## Calculated formation energy and lattice parameter a for crystals of space group Cmcm that contain iodine

The table lists formation energy and lattice parameter a for 8 crystals of space group Cmcm that contain iodine, calculated at the MACE-MPA-0 level with MACE. The mean atomic mass is not a calculated result but follows from the formula.

| crystal | mean atomic mass (u) | formation energy (eV/atom) | a (Å) |
|---|---|---|---|
| SrBiIO2 | 91.1 | −2.005 | 5.9980 |
| CsBaI3 | 130.2 | −1.859 | 5.1041 |
| CsPbI3 | 144.2 | −1.188 | 4.8831 |
| CsSnI3 | 126.5 | −1.102 | 4.7773 |
| TlPbI3 | 158.5 | −0.816 | 4.7125 |
| InPbI3 | 140.5 | −0.730 | 4.6993 |
| CsCaI3 | 110.7 | −1.766 | 4.6854 |
| AgPbI3 | 139.2 | −0.547 | 4.3338 |

As a rule, though not strictly, the lattice parameter a falls as the formation energy rises in this table. The tendency does not hold for CsSnI3 and CsCaI3. With a higher formation energy (−1.102 eV/atom against −1.766 eV/atom), CsSnI3 still has a larger lattice parameter a (4.7773 Å against 4.6854 Å). Averaged over the 4 crystals that contain lead, the lattice parameter a is 4.6572 Å, compared with 5.1412 Å for the rest. The lattice parameter a ranges from 4.3338 Å for AgPbI3 to 5.9980 Å for SrBiIO2.